The table lists the band gap, effective electron mass, ionisation energy and mean nearest-neighbour distance of 6 sheets that contain sulfur, calculated with r2SCAN+D3(BJ) in the unnamed plane-wave code.

```
crystal             form  band gap (eV)  electron mass (mₑ)  ionisation energy (eV)  mean nearest-neighbour distance (Å)
Cu2SO4          3 layers            1.8                0.77                   5.155                                 1.60
GaS             2 layers            2.4                0.51                   6.163                                 2.33
Ga2SeS      single layer            2.6                0.33                   6.227                                 2.36
WS2         single layer            2.0                0.30                   5.928                                 2.41
ZrHf2Te2S4      2 layers            0.7                0.46                   5.784                                 2.61
Sb4Se3S3    single layer            0.7                0.16                   5.638                                 2.72
```

A higher ionisation energy is mostly accompanied by a larger band gap. For ZrHf2Te2S4 and Cu2SO4 the trend does not hold: ZrHf2Te2S4 has the higher ionisation energy (5.784 eV, 5.155 eV for Cu2SO4), and its band gap of 0.7 eV is smaller than the 1.8 eV of Cu2SO4. The ionisation energy of Ga2SeS, 6.227 eV, is the maximum of the set. The minimum, 5.155 eV, belongs to Cu2SO4.